**Maximum atomic spin moment and degree of spin polarisation near the Fermi level for a set of crystals that contain nickel**

The table lists the maximum atomic spin moment and degree of spin polarisation near the Fermi level of 7 crystals that contain nickel, calculated with r2SCAN in the unnamed plane-wave code. Before these calculations, all structures had been relaxed with PBEsol.

```
crystal	structure	max. spin moment of an atom (μB)	degree of spin polarisation (%)
Ni6PdPt	Pmm2	0.891	79
Co3Ni3Pd4	Cm	2.174	73
FeCoNi	Imm2	2.858	68
Ni8CN	P4/mmm	0.813	62
FeNi	C2	2.944	47
Mn3FeNiPd3	Imm2	3.943	43
MnFeNi6	Fm-3m	3.466	38
```

The maximum atomic spin moment is largest for Mn3FeNiPd3 and smallest for Ni8CN, at 3.943 μB and 0.813 μB. Degree of spin polarisation near the Fermi level and maximum atomic spin moment tend to move in opposite directions, a higher degree of spin polarisation near the Fermi level mostly paired with a smaller maximum atomic spin moment.

Against this tendency, Co3Ni3Pd4 has a higher degree of spin polarisation near the Fermi level than Ni8CN (73 % against 62 %) and yet a larger maximum atomic spin moment (2.174 μB against 0.813 μB). The mean maximum atomic spin moment is 3.303 μB among the 4 crystals that contain iron and 1.293 μB among the rest.